**Crystals with the rock-salt structure compared by mean nearest-neighbour distance and minimum direct gap**

For 9 crystals with the rock-salt structure, the table gives mean nearest-neighbour distance and minimum direct gap as calculated with rev-vdW-DF2 in CP2K.

| crystal | mean nearest-neighbour distance (Å) | minimum direct gap (eV) |
|---|---|---|
| NaF | 2.32 | 6.199 |
| NaH | 2.41 | 4.714 |
| LiCl | 2.56 | 6.316 |
| SrO | 2.60 | 3.489 |
| NaCl | 2.83 | 5.015 |
| RbF | 2.83 | 5.592 |
| NaBr | 2.97 | 4.039 |
| RbH | 2.99 | 2.853 |
| CsH | 3.18 | 2.196 |

Looking at the mean nearest-neighbour distance alone, the range runs from 2.32 Å for NaF to 3.18 Å for CsH. On the whole, the crystals with a larger minimum direct gap are those with a smaller mean nearest-neighbour distance, with some exceptions. RbF runs against this: its minimum direct gap is larger than that of NaH (5.592 eV against 4.714 eV), yet its mean nearest-neighbour distance, 2.83 Å, is larger than the 2.41 Å of NaH. Replacing one element by the next heavier member of its group, as in NaF 2.32 Å, NaCl 2.83 Å, NaBr 2.97 Å, raises the mean nearest-neighbour distance at every step.